Computed work function and density of states near the Fermi level for a set of films that contain nickel

This section turns to 13 films that contain nickel, whose work function and density of states near the Fermi level were computed with r2SCAN as implemented in VASP and are listed in the table that follows. The geometries were not relaxed anew here, but taken from an earlier relaxation with PBE.

| crystal | crystal structure | film | work function (eV) | DOS within 0.2 eV of the Fermi level (states/eV per atom) |
|---|---|---|---|---|
| Ni3S2(10-11) | – | 8 Å, Ni at the surface | 4.67 | 0.58 |
| CoNiSi2(010) | Pmc2_1 | 17.5 Å | 4.15 | 0.39 |
| LaNiIrAs2(100) | P4/nmm | 8.7 Å | 4.06 | 0.61 |
| NiAsSe(001) | P2_13 | 11.8 Å | 4.99 | 0.47 |
| NiAuSn2(11-20) | P-3m1 | 4.2 Å | 4.40 | 0.41 |
| Ni2Ge(010) | Pnma | 5.8 Å | 4.83 | 0.71 |
| NbNi3(100) | I4/mmm | 7.3 Å | 4.54 | 1.01 |
| ZrNi(001) | Cmcm | 8.1 Å | 3.92 | 0.88 |
| Ni3Mo(100) | Pmmn | 8.5 Å | 5.05 | 0.88 |
| NiTe2(11-20) | CdI2 type | 3.9 Å | 4.46 | 0.68 |
| NiRuSi4(101) | P4/mmm | 12.8 Å | 5.13 | 0.32 |
| NiSi2(110) | fluorite | 7.7 Å | 4.63 | 0.25 |
| Ni3Sn(100) | Pmmn | 4.3 Å | 4.70 | 1.49 |

In this table, the density of states near the Fermi level and the work function do not appear to be related in any clear way. Within this set, NiRuSi4(101) has the largest work function, at 5.13 eV, whereas ZrNi(001) has the smallest work function, at 3.92 eV.